Calculated change in volume per atom and distance to the site's neighbours for tin-doped crystals

We calculate the change in volume per atom and distance to the site's neighbours of 11 tin-doped crystals with PBEsol, using GPAW, and collect the results below.

```
crystal    crystal structure                                                                defect  change in volume (%)  mean distance to neighbours (Å)
TaCu3Se3S                R3m                                            Sn-doped, cell of 32 atoms                  -0.6                            2.542
Li3TlTe3               Pm-3m                                            Sn-doped, cell of 28 atoms                  -0.4                            2.893
GaSb             zinc blende                                            Sn-doped, cell of 32 atoms                  -0.1                            2.603
GaInSb2                  R3m  Sn-doped, −1.5% biaxial strain in the (0001) plane, cell of 28 atoms                   1.1                            2.844
AlGaSbAs                P3m1                                            Sn-doped, cell of 36 atoms                   1.4                            2.730
SrTiO3                I4/mcm                                            Sn-doped, cell of 40 atoms                   1.4                            2.029
GaAs             zinc blende                                            Sn-doped, cell of 32 atoms                   1.5                            2.564
Ga2TeS2               I4_1md                                            Sn-doped, cell of 30 atoms                   1.5                            2.678
Si3As4                 P-43m                                            Sn-doped, cell of 28 atoms                   1.6                            2.597
GaAgTe2                I-42d                                            Sn-doped, cell of 32 atoms                   2.2                            2.873
Al2Cu                  P-3m1                                            Sn-doped, cell of 27 atoms                   2.6                            2.878
```

The change in volume per atom ranges from -0.6 % for Sn-doped TaCu3Se3S up to 2.6 % for Sn-doped Al2Cu. We see no clear trend linking the distance to the site's neighbours to the change in volume per atom in these data. Sn-doped GaInSb2 and Sn-doped Al2Cu have nearly the same distance to the site's neighbours, 2.844 Å and 2.878 Å, but clearly different changes in volume per atom, 1.1 % and 2.6 %.